Computed bulk modulus and Poisson's ratio for selected crystals of space group Amm2

The values in the table were not taken from experiment but calculated with PBEsol in the unnamed code: they gave the bulk modulus and Poisson's ratio of 10 crystals of space group Amm2.

```
crystal     bulk modulus (GPa)  Poisson's ratio
TiTaGe2                  156.8             0.36
CoCu                     198.9             0.34
ZrTiAl4O10               180.8             0.29
TaWMo2N4                 376.3             0.28
BaSrCu2Ge6                71.5             0.27
NbW2CN2                  377.4             0.25
Ba2Na3SrP3                37.7             0.22
VMnB2                    277.6             0.21
Ta2Si3Ge                 185.0             0.19
W2Si3Ge                  222.0             0.17
```

In this set, the bulk modulus ranged from 37.7 GPa for Ba2Na3SrP3 to 377.4 GPa for NbW2CN2. Sorting the crystals by bulk modulus left their Poisson's ratio values in no recognisable order. The 3 crystals that contain tungsten had a mean bulk modulus of 325.2 GPa, against 158.3 GPa for the rest. Whether all of these crystals can actually be made was not settled by the calculations, and some of them exist only on paper.